**Calculated volume per atom and density of crystals that contain lutetium**

For 9 crystals that contain lutetium, the volume per atom and density listed here come from calculations with PBE, carried out in VASP. Unlike the other columns, the mean atomic mass needs no calculation of this kind, since it comes straight from the formula.

```
crystal   structure  volume per atom (Å³)  mean atomic mass (u)  density (g/cm³)
Lu3Au         Im-3m                 27.82                   180            10.77
Lu3TlSe5      P-62m                 29.01                   125             7.15
LuYAs2       P4/mmm                 23.98                   103             7.16
Lu2SiF2       P-3m1                 18.07                    83             7.65
SrLuS2         R-3m                 23.06                    82             5.88
KLu2Al3      P6/mmm                 27.63                    78             4.71
Lu2AlN3        Cmmm                 15.18                    70             7.64
LuH2       fluorite                 10.60                    59             9.24
LuAl3N4       P-43m                 16.45                    39             3.94
```

Of all the crystals listed, Lu3TlSe5 has the largest volume per atom, namely 29.01 Å³, and LuH2 the smallest, namely 10.60 Å³. As a rule, crystals with a higher mean atomic mass here also have a larger volume per atom, though the pattern is not without exceptions. Not every crystal follows suit. Although Lu2SiF2 exceeds KLu2Al3 in mean atomic mass, with 83 u against 78 u, its volume per atom of 18.07 Å³ is smaller than that of KLu2Al3, which is 27.63 Å³.